# Surface energy and band gap of films with (110) faces

The surface energy and band gap of 10 films with (110) faces were calculated with vdW-DF-C09 in SIESTA and are gathered in the table that follows.

| crystal | crystal structure | film | surface energy (J/m²) | band gap (eV) |
|---|---|---|---|---|
| InSb(110) | zinc blende | 9.2 Å | 0.53 | 0.732 |
| MoSi2(110) | I4/mmm | 9.0 Å | 2.70 | 0.000 |
| GaAgSe2(110) | I-42d | 6.3 Å | 0.46 | 1.512 |
| V(110) | bcc | 12.6 Å | 3.05 | 0.000 |
| InNi2Sn(110) | Heusler | 6.7 Å | 1.12 | 0.000 |
| Ga4Ni3(110) | C2/m | 10.9 Å | 1.62 | 0.000 |
| MgZnO2(110) | P4/mmm | 8.6 Å | 1.24 | 1.440 |
| CdTe(110) | zinc blende | 7.0 Å | 0.43 | 1.606 |
| GaAs(110) | zinc blende | 4.0 Å | 0.68 | 1.569 |
| KH(110) | rock salt | 7.9 Å | 0.44 | 2.755 |

No crystal here exceeds V(110) in surface energy, and none falls below CdTe(110), whose value of 0.43 J/m² compares with 3.05 J/m² for V(110). Crystals with a larger band gap tend to have a lower surface energy, though the trend is not strict. Compare MgZnO2(110) with InSb(110). The former has the larger band gap, 1.440 eV against 0.732 eV, but its surface energy is higher, 1.24 J/m² against 0.53 J/m².